### Calculated longitudinal speed of sound and Young's modulus for crystals that contain copper

Listed here are 19 crystals that contain copper together with their longitudinal speed of sound and Young's modulus. The values were computed with PBEsol in VASP 6.6.1.

```
crystal	longitudinal speed of sound (km/s)	Young's modulus (GPa)
CuRu3 (Pmm2)	6.2	315.80
AlCuRh2 (P4/mmm)	5.9	234.40
CuPt (WC type)	4.6	220.98
AlCuPt (Imm2)	4.8	176.72
CdCu5 (P6/mmm)	4.6	125.67
YCu2Sn (Heusler)	4.4	103.42
Al3Cu (R-3m)	6.1	103.09
Al2Cu2S3O (Pm)	5.8	96.60
Al5Cu (C2/m)	6.3	94.39
Sc4CuAg3 (Im-3m)	4.7	89.29
ZrCuPb2 (P4/nmm)	3.4	84.40
MgCuBi (half-Heusler)	3.7	83.85
CuSe2 (Pa-3)	4.3	82.19
CuAg2Sn (I-4m2)	3.8	67.69
In2CuAsS2 (I-4m2)	4.4	66.57
Al2CuAuSe4 (I-4)	4.2	59.16
Al2CuAgTe4 (I-4)	3.9	56.30
CuInS2 (P3m1)	4.5	48.55
TlCuTe2 (P-4m2)	3.1	43.58
```

In general, the Young's modulus is higher where the longitudinal speed of sound is higher. Against the tendency, CuInS2 shows a higher longitudinal speed of sound than ZrCuPb2 (4.5 km/s against 3.4 km/s) together with a lower Young's modulus (48.55 GPa against 84.40 GPa). With a longitudinal speed of sound of 6.2 km/s, CuRu3 is close to Al5Cu (6.3 km/s). The Young's modulus of the two is nonetheless quite different, 315.80 GPa for CuRu3 and 94.39 GPa for Al5Cu.